The density and isotopically pure lattice thermal conductivity at 300 K in this table came from r2SCAN calculations run in the unnamed plane-wave code, one for each of the 18 crystals that contain zirconium.

<table>
<tr><th>crystal</th><th>structure</th><th>density (g/cm³)</th><th>lattice thermal conductivity at 300 K, single isotopes (W/(m K))</th></tr>
<tr><td>ZrHf3Se8</td><td>P2/m</td><td>6.859</td><td>2.6</td></tr>
<tr><td>ZrTiO4</td><td>Pmc2_1</td><td>3.032</td><td>3.2</td></tr>
<tr><td>ZrHf3S8</td><td>P2/m</td><td>5.482</td><td>3.7</td></tr>
<tr><td>ZrS2</td><td>Fd-3m</td><td>3.602</td><td>4.8</td></tr>
<tr><td>Sr6ZrO8</td><td>Fm-3m</td><td>4.738</td><td>5.0</td></tr>
<tr><td>Zr3Ge3N8</td><td>R-3m</td><td>5.998</td><td>6.0</td></tr>
<tr><td>Zr2TiGeO8</td><td>I-4</td><td>5.617</td><td>6.1</td></tr>
<tr><td>ZrTiSi2O8</td><td>Immm</td><td>4.612</td><td>7.8</td></tr>
<tr><td>ZrO2</td><td>Pca2_1</td><td>5.987</td><td>8.9</td></tr>
<tr><td>ZrTiGe2O8</td><td>Immm</td><td>5.430</td><td>9.8</td></tr>
<tr><td>ZrHfGe2O8</td><td>I-4</td><td>7.221</td><td>11.4</td></tr>
<tr><td>Zr3HfO8</td><td>C222</td><td>5.627</td><td>11.6</td></tr>
<tr><td>Zr2SiGeO8</td><td>I-4</td><td>5.592</td><td>12.1</td></tr>
<tr><td>ZrGeO4</td><td>I4_1/a</td><td>6.017</td><td>13.6</td></tr>
<tr><td>Zr3N2O3</td><td>Cmcm</td><td>5.064</td><td>15.5</td></tr>
<tr><td>MgZrN2</td><td>R-3m</td><td>5.198</td><td>17.1</td></tr>
<tr><td>ZrHf3O8</td><td>P2/m</td><td>8.263</td><td>17.5</td></tr>
<tr><td>Zr2N2O</td><td>I4/mmm</td><td>4.226</td><td>25.2</td></tr>
</table>

For isotopically pure lattice thermal conductivity at 300 K, the range ran from 2.6 W/(m K) for ZrHf3Se8 up to 25.2 W/(m K) for Zr2N2O. Knowing the density of a crystal in this set told us little about its isotopically pure lattice thermal conductivity at 300 K. Swapping one element for the next one down its group, as in ZrHf3O8 17.5 W/(m K), ZrHf3S8 3.7 W/(m K), ZrHf3Se8 2.6 W/(m K), lowered the isotopically pure lattice thermal conductivity at 300 K at each step.